For 10 crystals that contain nickel, the Debye temperature, Poisson's ratio and volume per atom were calculated in VASP with PBEsol. The results are tabulated here.

| crystal | elastic Debye temperature (K) | Poisson's ratio | volume per atom (Å³) |
|---|---|---|---|
| Mg2NiO3 (Immm) | 776 | 0.238 | 9.12 |
| FeNi3 (Cu3Au type) | 519 | 0.293 | 10.60 |
| NbNiSi (half-Heusler) | 460 | 0.323 | 14.84 |
| Ti2Ni3S2 (R-3m) | 446 | 0.321 | 13.01 |
| Al2NiCu (R3m) | 441 | 0.310 | 13.08 |
| NiPt2Ru (P4/mmm) | 387 | 0.304 | 13.52 |
| Sc4Ni3PdSb4 (P-43m) | 381 | 0.259 | 18.97 |
| Al3Ni (P-6m2) | 351 | 0.386 | 14.24 |
| Ni3Pb (Cu3Au type) | 345 | 0.312 | 13.18 |
| MgNiBi (half-Heusler) | 268 | 0.280 | 19.66 |

Range of the volume per atom: from 9.12 Å³ for Mg2NiO3 to 19.66 Å³ for MgNiBi. Where the Debye temperature is higher, the volume per atom is usually smaller. NbNiSi runs against this: its Debye temperature is higher than that of Ni3Pb (460 K against 345 K), yet its volume per atom is larger (14.84 Å³ against 13.18 Å³). Although NiPt2Ru and Sc4Ni3PdSb4 are close in Debye temperature (387 K and 381 K), the volume per atom of NiPt2Ru is 13.52 Å³ and that of Sc4Ni3PdSb4 is 18.97 Å³.